**Crystals that contain indium: calculated band gaps**

This entry collects band gaps for 10 crystals that contain indium. The values come from r2SCANh calculations carried out in the unnamed plane-wave code. The geometries come from an earlier relaxation with PBEsol. Unlike the other columns, the mean atomic mass is fixed by the formula and was not calculated.

\begin{tabular}{lrrr}
\hline
crystal & structure & band gap (eV) & mean atomic mass (u) \\
\hline
Sc4InN5 & C2/m & 1.7 & 36 \\
AgInTe2 & P-4m2 & 0.7 & 119 \\
GaInO3 & C2/m & 3.2 & 47 \\
InCuO2 & R-3m & 1.4 & 53 \\
InAgSe2 & P-4m2 & 0.7 & 95 \\
ScInO3 & R-3c & 3.3 & 42 \\
YScGaInN4 & R3m & 2.1 & 47 \\
In2S3 & Imm2 & 1.8 & 65 \\
In4Te3S3 & P1 & 1.9 & 94 \\
ScInSiGeO7 & P1 & 4.9 & 34 \\
\hline
\end{tabular}

Where the mean atomic mass is higher, the band gap is usually smaller, although the relation is not strict. GaInO3 and Sc4InN5 run against this trend. The mean atomic mass of GaInO3 is higher (47 u versus 36 u), while its band gap is larger (3.2 eV versus 1.7 eV). Splitting the table, the 4 crystals that contain oxygen give a mean band gap of 3.2 eV, while the others give 1.5 eV.